## Crystals that contain antimony: density and minimum direct gap

We use CP2K to calculate, with rev-vdW-DF2, the density and minimum direct gap of 11 crystals that contain antimony. The table collects the results. The formula fixes the mean atomic mass, so no calculation enters it.

| crystal | mean atomic mass (u) | density (g/cm³) | minimum direct gap (eV) |
|---|---|---|---|
| GeBi3SbSe7 (P3m1) | 115 | 6.78 | 0.2 |
| Bi2Sb2Te3Se3 (Cm) | 128 | 6.72 | 0.2 |
| ScGe2SbTe5 (Cm) | 106 | 5.66 | 0.4 |
| Sc2Sb2Te3Se3 (Cm) | 95 | 5.47 | 1.0 |
| GeBiSbS4 (R3m) | 76 | 5.22 | 0.4 |
| Li2CuSb (F-43m) | 50 | 5.14 | 0.7 |
| SbSI (Pnma) | 94 | 5.09 | 1.6 |
| CsRbTlSbCl6 (F-43m) | 76 | 3.48 | 1.3 |
| Al3SbAsP (P3m1) | 51 | 3.48 | 0.6 |
| Na3SbS4 (I-43m) | 40 | 2.88 | 1.7 |
| K3Sb (Fm-3m) | 60 | 2.61 | 0.7 |

With a density of 5.14 g/cm³ for Li2CuSb and 5.09 g/cm³ for SbSI, the two are close. Their minimum direct gap is not: 0.7 eV and 1.6 eV. Crystals with a higher density mostly have a smaller minimum direct gap. Compare SbSI and K3Sb. The density of SbSI is higher, 5.09 g/cm³ against 2.61 g/cm³, but its minimum direct gap is larger: 1.6 eV against 0.7 eV.